Calculated minimum direct gap and mean nearest-neighbour distance of crystals of space group Fmm2

For 8 crystals of space group Fmm2, the minimum direct gap and mean nearest-neighbour distance were calculated with PBEsol using Quantum ESPRESSO 7.5, and the results are given in the following table.

| crystal | minimum direct gap (eV) | mean nearest-neighbour distance (Å) |
|---|---|---|
| Mg2Cd2Te3Se | 1.3 | 2.68 |
| Al2Ga2AsP3 | 1.5 | 2.37 |
| In8AsP7 | 0.4 | 2.55 |
| Cs2SnI3Br3 | 0.3 | 3.00 |
| Na4Mg2SeS3 | 2.5 | 2.64 |
| Al2Ga2Sb3As | 0.5 | 2.54 |
| CsRbPt3S4 | 1.6 | 2.62 |
| Cs2Pb2Br5Cl | 1.7 | 3.04 |

The mean nearest-neighbour distance and the minimum direct gap did not appear to be related in any clear way for these crystals. The minimum direct gap of Na4Mg2SeS3 was 2.5 eV and that of CsRbPt3S4 was 1.6 eV, a clear difference, while their mean nearest-neighbour distance was nearly equal at 2.64 Å and 2.62 Å. The mean nearest-neighbour distance ranged from 2.37 Å for Al2Ga2AsP3 to 3.04 Å for Cs2Pb2Br5Cl. It should be kept in mind that calculations of this kind did not establish that each crystal could be prepared, and some existed only in theory.